For 7 crystals that contain indium, the formation energy, density and mean nearest-neighbour distance were calculated with PBEsol, using GPAW, and are given in the following table.

| crystal | structure | formation energy (eV/atom) | density (g/cm³) | mean nearest-neighbour distance (Å) |
|---|---|---|---|---|
| K2InAgCl6 | Fm-3m | -1.3735 | 3.2 | 2.74 |
| AlGa2InS6 | Cm | -0.7404 | 3.9 | 2.33 |
| InAgTeS | I2_12_12_1 | -0.3033 | 5.7 | 2.58 |
| AlIn2Bi3 | P3m1 | 0.0689 | 6.9 | 2.82 |
| Li3In2Bi2 | C2/m | -0.2046 | 6.9 | 2.81 |
| MgNb6In | P-4m2 | 0.1231 | 8.1 | 2.66 |
| InAg | C2/m | 0.0029 | 9.3 | 2.87 |

Crystals with a higher formation energy tend to have a higher density as well. An exception is AlIn2Bi3 compared with InAg. Although AlIn2Bi3 has the higher formation energy, 0.0689 eV/atom against 0.0029 eV/atom, its density of 6.9 g/cm³ is lower than the 9.3 g/cm³ of InAg. With respect to the density, the extremes are InAg at 9.3 g/cm³ and K2InAgCl6 at 3.2 g/cm³.